## Crystals that contain tungsten, basal-plane Drude plasma energy and volume per atom from calculation

We report calculated basal-plane Drude plasma energy and volume per atom for 16 crystals that contain tungsten. Calculations used PBEsol in GPAW.

```
crystal    structure  basal-plane Drude plasma energy (eV)  volume per atom (Å³)
Ta2W          I4/mmm                                 7.779                  16.9
NbW2          I4/mmm                                 7.327                  16.2
NbW4            R-3m                                 7.167                  16.0
TiW2          I4/mmm                                 7.128                  15.6
TaWMo           P3m1                                 7.112                  16.1
TaW2          I4/mmm                                 7.052                  16.2
VW2           I4/mmm                                 7.044                  14.7
TiWGe2          P4mm                                 5.788                  15.3
Ru2W          I4/mmm                                 4.959                  14.6
HfNbWC3         P3m1                                 4.627                  11.1
TaWSi2Ge2       P4mm                                 4.468                  14.7
VWC            I-4m2                                 4.439                  11.7
WSiC2            R3m                                 3.880                  11.5
TaWMoP3          P-6                                 3.446                  14.7
TiNbAlW         P4mm                                 3.067                  16.1
WMoSi3Ge        P4mm                                 2.358                  13.7
```

In most cases the volume per atom is larger where the basal-plane Drude plasma energy is higher. Ru2W deviates from this trend: its basal-plane Drude plasma energy (4.959 eV) exceeds that of TiNbAlW (3.067 eV), yet its volume per atom (14.6 Å³) is smaller than that of TiNbAlW (16.1 Å³). The basal-plane Drude plasma energy neither rises nor falls consistently in the series VW2 7.044 eV, NbW2 7.327 eV, TaW2 7.052 eV. The basal-plane Drude plasma energy of Ta2W, 7.779 eV, is the maximum of the set. The minimum, 2.358 eV, belongs to WMoSi3Ge. TaWSi2Ge2 and VWC have nearly equal basal-plane Drude plasma energy (4.468 eV and 4.439 eV) but clearly different volume per atom (14.7 Å³ and 11.7 Å³).